In the table, 14 crystals that contain boron appear with their formation energy, shear modulus and Debye temperature. Each value was calculated with PET-OMat-S in UPET.

| crystal | structure | formation energy (eV/atom) | shear modulus (GPa) | elastic Debye temperature (K) |
|---|---|---|---|---|
| MnCoB | Pnma | -0.34 | 154 | 708.8 |
| B3P2N | P3m1 | -0.27 | 145 | 1058.2 |
| AlGa2BN4 | P-42m | -0.73 | 140 | 820.1 |
| Fe3CoB4 | C222_1 | -0.36 | 134 | 723.4 |
| Al2InB5N8 | I-4m2 | -0.63 | 130 | 912.4 |
| CoNi2B3 | C2/m | -0.27 | 116 | 666.7 |
| ZnFeB8 | C2/m | 0.26 | 106 | 821.8 |
| FeNi3B2 | Fmm2 | -0.25 | 97 | 564.9 |
| Ti2SnB | P6_3/mmc | -0.52 | 77 | 475.0 |
| Rh2B | Pnnm | -0.27 | 63 | 369.2 |
| GaB2SbAs2 | I-4m2 | 0.15 | 62 | 420.1 |
| Al2BAs2P | P3m1 | -0.21 | 51 | 468.0 |
| ScGaB2N4 | P-42m | -0.63 | 49 | 537.3 |
| InB2Sb2As | Imm2 | 0.26 | 47 | 337.5 |

Crystals with a higher Debye temperature mostly had a higher shear modulus as well, though the tendency was not strict. One exception was Al2InB5N8. Its Debye temperature of 912.4 K was higher than the 708.8 K of MnCoB, but its shear modulus of 130 GPa was lower than the 154 GPa of MnCoB.